For 8 crystals that contain rubidium, the following table gives the effective electron mass, volume per atom and formation energy. These values come from calculations with LAK, carried out in VASP.

| crystal | electron mass (mₑ) | volume per atom (Å³) | formation energy (eV/atom) |
|---|---|---|---|
| CsRbSn2Br6 (P4/mmm) | 0.18 | 40.808 | −1.445 |
| RbCl (rock salt) | 0.43 | 35.311 | −2.302 |
| RbSn4P3O12 (F-43c) | 1.13 | 18.189 | −2.191 |
| CsRbPtI6 (F-43m) | 0.35 | 42.485 | −1.146 |
| RbMgF3 (cubic perovskite) | 0.47 | 13.304 | −3.656 |
| CsRbPb2Br6 (P4/mmm) | 0.25 | 42.660 | −1.623 |
| Rb2CaMgF6 (Fm-3m) | 0.48 | 15.217 | −3.752 |
| RbK2AuO (P4/mmm) | 0.38 | 30.673 | −0.987 |

A general trend links the two properties, in that a larger effective electron mass usually comes with a smaller volume per atom. Compare RbSn4P3O12 with RbMgF3: RbSn4P3O12 has the larger effective electron mass, 1.13 mₑ against 0.47 mₑ, while its volume per atom of 18.189 Å³ is larger than the 13.304 Å³ of RbMgF3.